We calculated longitudinal speed of sound, Young's modulus, volume per atom and formation energy for 17 crystals that contain sulfur with PET-MAD-S 1.6, running UPET 0.3.1. The values follow.

| crystal | longitudinal speed of sound (km/s) | Young's modulus (GPa) | volume per atom (Å³) | formation energy (eV/atom) |
|---|---|---|---|---|
| Mg2Ge2SeC2S (Fmm2) | 6.108 | 115.85 | 17.4 | -0.086 |
| CuSbS2 (C2/m) | 4.008 | 44.07 | 18.9 | -0.169 |
| Mg6AlB3S12 (Pm) | 6.390 | 73.39 | 19.0 | -1.222 |
| ScAgS2 (P-42_1m) | 5.060 | 92.81 | 19.4 | -1.427 |
| CuInS2 (Pmn2_1) | 4.444 | 59.36 | 21.3 | -0.593 |
| In4SeS3 (Pm-3m) | 3.925 | 62.37 | 23.2 | -0.566 |
| Zn3CdTeSeS2 (Cm) | 4.225 | 63.10 | 23.9 | -0.780 |
| Zn3Sb2S2Cl8 (C2/m) | 3.472 | 34.98 | 24.2 | -0.982 |
| Mg2SeS (Cm) | 5.322 | 49.23 | 24.5 | -1.574 |
| Zn4Te2SeS (Cm) | 4.152 | 68.87 | 24.7 | -0.718 |
| Cd5Hg3SeS7 (P3m1) | 3.589 | 38.48 | 26.1 | -0.595 |
| Ta2S5 (Pbam) | 2.815 | 32.22 | 26.6 | -0.820 |
| Pb2SeS (Fd-3m) | 3.302 | 63.67 | 28.1 | -0.693 |
| Cd6TeSe4S (Cm) | 3.456 | 36.83 | 29.2 | -0.733 |
| Sn6Te3Se2S (C2/m) | 3.493 | 58.32 | 29.4 | -0.336 |
| Cs2SiS4 (C2/m) | 2.898 | 20.88 | 32.2 | -1.196 |
| Cd3Hg2Te4S (Cm) | 2.989 | 34.60 | 33.2 | -0.443 |

Of all entries, Mg2Ge2SeC2S has the highest Young's modulus (115.85 GPa) and Cs2SiS4 the lowest (20.88 GPa). A higher Young's modulus tends to go with a higher longitudinal speed of sound, though not without exceptions.

The tendency fails for Pb2SeS and CuSbS2: Young's modulus 63.67 GPa against 44.07 GPa, longitudinal speed of sound 3.302 km/s against 4.008 km/s. The crystal with the higher Young's modulus, Pb2SeS, has the lower longitudinal speed of sound. For the 3 crystals that contain magnesium, the Young's modulus averages 79.49 GPa. The remaining crystals average 50.75 GPa.